Below are 15 films that contain carbon with their work function, density of states near the Fermi level and mean nearest-neighbour distance, each calculated with PBEsol using the unnamed plane-wave code.

| crystal | crystal structure | film | work function (eV) | DOS within 0.2 eV of the Fermi level (states/eV per atom) | mean nearest-neighbour distance (Å) |
|---|---|---|---|---|---|
| Hf2Ta3C5(010) | Immm | 6.8 Å | 3.522 | 0.21 | 2.18 |
| TiWPC(11-20) | R3m | 4.7 Å | 4.414 | 0.55 | 2.18 |
| V2AlC(10-10) | P6_3/mmc | 12.5 Å | 3.897 | 0.72 | 2.15 |
| Ti2CS(11-20) | P6_3/mmc | 7.9 Å | 3.798 | 0.49 | 2.15 |
| Ta2C(10-10) | CdI2 type | 10.7 Å | 3.703 | 0.68 | 2.14 |
| ZrTa4C5(100) | C2/m | 13.7 Å | 4.462 | 0.33 | 2.13 |
| GeSnPb3C3(11-20) | P3m1 | 5.9 Å | 4.209 | 0.38 | 2.12 |
| Nb4CN2(100) | I-4m2 | 6.6 Å | 3.429 | 0.53 | 2.11 |
| Ta2VC3(010) | Immm | 8.7 Å | 3.821 | 0.38 | 2.08 |
| NbWCN(11-20) | P3m1 | 4.4 Å | 4.189 | 0.80 | 2.07 |
| WMo3C4(100) | Imm2 | 4.3 Å | 4.370 | 0.69 | 2.06 |
| ZrV2CN2(11-20) | P3m1 | 4.5 Å | 3.687 | 0.66 | 1.99 |
| V2C(11-20) | CdI2 type | 4.3 Å | 3.927 | 0.90 | 1.95 |
| Ta2NbSi3C6(11-20) | – | 10 Å, Nb at the surface | 3.972 | 0.26 | 1.91 |
| YNi2B2C(100) | I4/mmm | 3.5 Å | 4.394 | 0.52 | 1.80 |

Knowing the density of states near the Fermi level of a crystal in this table says little about its mean nearest-neighbour distance.